Electron affinity, ionisation energy and minimum direct gap of films with (110) faces

Calculated electron affinity, ionisation energy and minimum direct gap are given for 9 films with (110) faces. The calculations were done with PBE+D3(BJ) in VASP. Relaxation of the structures was done beforehand, with PBEsol.

```
crystal       crystal structure             film  electron affinity (eV)  ionisation energy (eV)  minimum direct gap (eV)
GeO2(110)                C222_1            4.4 Å                   4.782                   8.246                      3.6
InAs(110)           zinc blende            6.4 Å                   4.467                   4.868                      0.9
SiO2(110)                 I-42d            7.1 Å                   4.459                   8.102                      3.7
CdSe(110)           zinc blende            8.6 Å                   4.253                   5.677                      1.4
GeSn(110)           zinc blende  6.5 Å, H-capped                   3.635                   4.598                      1.2
BeO(110)               P4_2/mnm           11.4 Å                   3.392                   4.996                      2.2
SiC(110)            zinc blende  4.6 Å, H-capped                   2.551                   5.247                      2.9
CsI(110)              CsCl type            9.6 Å                   1.484                   4.876                      3.4
CsRbCl2(110)             P4/mmm           10.1 Å                   1.148                   5.761                      4.6
```

A tendency is seen between minimum direct gap and ionisation energy. Where the minimum direct gap is larger, the ionisation energy is mostly higher too. One exception is CsI(110) compared with CdSe(110): CsI(110) has the larger minimum direct gap of the two (3.4 eV against 1.4 eV), yet its ionisation energy is lower (4.876 eV against 5.677 eV). At the top of the range in minimum direct gap stands CsRbCl2(110), with 4.6 eV. At the bottom stands InAs(110), with 0.9 eV.